### A table of surface energy, mean nearest-neighbour distance and density of states near the Fermi level for films that contain titanium

We calculated the surface energy, mean nearest-neighbour distance and density of states near the Fermi level of 9 films that contain titanium with r2SCAN, using GPAW. The table shows the results.

```
crystal          crystal structure    film  surface energy (J/m²)  mean nearest-neighbour distance (Å)  DOS within 0.2 eV of the Fermi level (states/eV per atom)
ZrTiSi2Ge2(100)                 C2   8.7 Å                    1.5                               2.5705                                                       0.44
TiGe2(001)                    Fddd  10.9 Å                    1.7                               2.6197                                                       0.67
TiCu2(001)                    Cmcm   8.7 Å                    1.8                               2.5498                                                       0.61
Ti2SiGe(100)                Pmn2_1   3.7 Å                    1.8                               2.5275                                                       0.71
TiC(001)                 rock salt   8.6 Å                    1.8                               2.1239                                                       0.14
TiAl(101)                   P4/mmm  11.5 Å                    1.9                               2.7799                                                       1.06
Ti2AlCu(110)                  Pmmm   9.2 Å                    1.9                               2.6561                                                       1.02
TiMo(010)                     Cmmm   6.9 Å                    2.4                               2.6661                                                       1.18
TiTaSi4(110)                  F222   6.2 Å                    2.6                               2.4418                                                       0.57
```

TiMo(010) has the highest density of states near the Fermi level in the table, 1.18 states/eV per atom, and TiC(001) has the lowest, 0.14 states/eV per atom. The density of states near the Fermi level and the mean nearest-neighbour distance tend to rise together: a higher density of states near the Fermi level usually goes with a larger mean nearest-neighbour distance. The tendency does not hold for Ti2SiGe(100) and ZrTiSi2Ge2(100). Although the density of states near the Fermi level of Ti2SiGe(100) is higher (0.71 states/eV per atom against 0.44 states/eV per atom), its mean nearest-neighbour distance is smaller (2.5275 Å against 2.5705 Å).